**Mean nearest-neighbour distance and band gap for a set of sheets that contain lead**

Below are 10 sheets that contain lead with their mean nearest-neighbour distance and band gap. I computed every value in VASP at the PBEsol level.

| crystal | mean nearest-neighbour distance (Å) | band gap (eV) |
|---|---|---|
| Pb4SeS3 | 2.70 | 1.44 |
| PbIF | 2.80 | 2.29 |
| Sn2Pb2I7Br | 3.11 | 2.03 |
| TiPbPBr | 2.53 | 0.00 |
| ZrPbSe2S2 | 2.60 | 0.00 |
| Ge3PbTeSe2S | 2.57 | 1.01 |
| ZrPbPBr | 2.65 | 0.00 |
| TiPbTe2Se2 | 2.65 | 0.00 |
| HfPbPBr | 2.63 | 0.00 |
| GePb3TeSe2S | 2.73 | 0.92 |

The mean nearest-neighbour distance is largest for Sn2Pb2I7Br, at 3.11 Å, and smallest for TiPbPBr, at 2.53 Å. I see a tendency for crystals with a larger band gap to have a larger mean nearest-neighbour distance too, with some exceptions. Against this tendency, the mean nearest-neighbour distance of Ge3PbTeSe2S (2.57 Å) is smaller than that of ZrPbPBr (2.65 Å), although Ge3PbTeSe2S has a larger band gap (1.01 eV against 0.00 eV).